**Crystals that contain zirconium: basal-plane phonon-limited resistivity at 300 K, electron–phonon coupling constant, density and density of states near the Fermi level**

We calculated the basal-plane phonon-limited resistivity at 300 K, electron–phonon coupling constant, density and density of states near the Fermi level of 13 crystals that contain zirconium with r2SCAN, using the unnamed plane-wave code. The results are shown in the table below.

| crystal | structure | basal-plane phonon-limited resistivity at 300 K (μΩ cm) | electron–phonon coupling λ | density (g/cm³) | DOS within 0.2 eV of the Fermi level (states/eV per atom) |
|---|---|---|---|---|---|
| ZrNi2Sb | P6_3/mmc | 45.71 | 0.554 | 8.679 | 0.7 |
| Zr3N | P6_322 | 64.38 | 0.228 | 6.522 | 0.5 |
| ZrTiN2 | R3m | 31.84 | 0.603 | 5.104 | 0.4 |
| ZrCuGe2 | P4/nmm | 19.83 | 0.441 | 7.552 | 0.4 |
| ScZrN2 | R-3m | 13.03 | 0.508 | 5.822 | 0.2 |
| Zr2TiIn | P4/mmm | 43.75 | 0.943 | 6.700 | 0.9 |
| ZrTiN2 | P4/mmm | 28.18 | 1.091 | 6.353 | 0.4 |
| ZrTiGe | P-62m | 85.12 | 0.204 | 6.468 | 0.6 |
| Zr2TaSi2 | P4/mbm | 14.41 | 0.174 | 7.909 | 0.4 |
| ZrTiCN | R3m | 16.15 | 0.509 | 6.115 | 0.3 |
| Zr2WSi2 | P4/mbm | 43.32 | 0.258 | 8.240 | 0.3 |
| ZrTi3N4 | I4/mmm | 23.12 | 0.905 | 5.908 | 0.4 |
| ZrTaCN | R3m | 17.49 | 0.713 | 10.619 | 0.3 |

Among these crystals, the basal-plane phonon-limited resistivity at 300 K is highest for ZrTiGe, where it reaches 85.12 μΩ cm. It is lowest for ScZrN2, at 13.03 μΩ cm. There is a tendency in the table: where the basal-plane phonon-limited resistivity at 300 K is higher, the density of states near the Fermi level is usually higher as well. It is a tendency, not a strict law, so some crystals may not follow it. We can see an exception when we compare Zr2WSi2 with ZrCuGe2. Zr2WSi2 has the higher basal-plane phonon-limited resistivity at 300 K (43.32 μΩ cm against 19.83 μΩ cm), and yet its density of states near the Fermi level of 0.3 states/eV per atom is lower than the 0.4 states/eV per atom of ZrCuGe2. A second exception appears when we compare Zr3N with Zr2TiIn. The basal-plane phonon-limited resistivity at 300 K of Zr3N is 64.38 μΩ cm, against 43.75 μΩ cm for Zr2TiIn, yet its density of states near the Fermi level of 0.5 states/eV per atom is lower than the 0.9 states/eV per atom of Zr2TiIn.